Computed transverse speed of sound and elastic constant C33, crystals of space group P-3m1

The transverse speed of sound and elastic constant C33 shown here were calculated for 9 crystals of space group P-3m1 with UPET 0.3.1 at the PET-OMat-S level.

| crystal | transverse speed of sound (km/s) | C33 (GPa) |
|---|---|---|
| Sc2ZrN3 | 5.4 | 410.4 |
| NbMnAs2 | 3.1 | 194.9 |
| Ta2NbCo9 | 3.2 | 427.4 |
| NbMo2 | 2.9 | 301.6 |
| ZrTiC2 | 5.3 | 427.5 |
| ZrSi2N3 | 5.0 | 459.3 |
| Ti4NbCrN6 | 4.7 | 385.6 |
| FeCo3 | 2.5 | 252.2 |
| CoNi7Si4 | 2.9 | 311.7 |

A higher elastic constant C33 tends to come with a higher transverse speed of sound. ZrSi2N3 and Sc2ZrN3 go against this. ZrSi2N3 has the higher elastic constant C33 (459.3 GPa against 410.4 GPa), yet its transverse speed of sound, 5.0 km/s, is lower than that of Sc2ZrN3, 5.4 km/s. Similar elastic constant C33 does not mean similar transverse speed of sound: Ta2NbCo9 and ZrTiC2 have elastic constants C33 of 427.4 GPa and 427.5 GPa, yet transverse speeds of sound of 3.2 km/s and 5.3 km/s.